For each of 7 crystals of space group Pmmm, the formation energy and mean nearest-neighbour distance given in the table were obtained from PBE calculations carried out with GPAW.

\begin{tabular}{lrr}
\hline
crystal & formation energy (eV/atom) & mean nearest-neighbour distance (Å) \\
\hline
Cs2Pb2I3Br3 & -1.26 & 3.32 \\
Cd2Sn2TeS3 & -0.37 & 2.85 \\
HfTaSiGe & -0.30 & 2.67 \\
KLaSi4 & -0.21 & 2.67 \\
TiAl & -0.20 & 2.83 \\
Ta4Si3Ge & -0.19 & 2.60 \\
MnCoNiPt & -0.13 & 2.61 \\
\hline
\end{tabular}

An inverse relation between formation energy and mean nearest-neighbour distance is apparent. Crystals whose formation energy is higher generally have a smaller mean nearest-neighbour distance, though not in every case. TiAl and HfTaSiGe go against this tendency. TiAl has the higher formation energy of the two (-0.20 eV/atom against -0.30 eV/atom). Yet its mean nearest-neighbour distance is larger: 2.83 Å against 2.67 Å. The mean nearest-neighbour distance ranges from 2.60 Å for Ta4Si3Ge to 3.32 Å for Cs2Pb2I3Br3.

Calculations of this type leave open whether all of these crystals can be made. Several of them exist only on paper.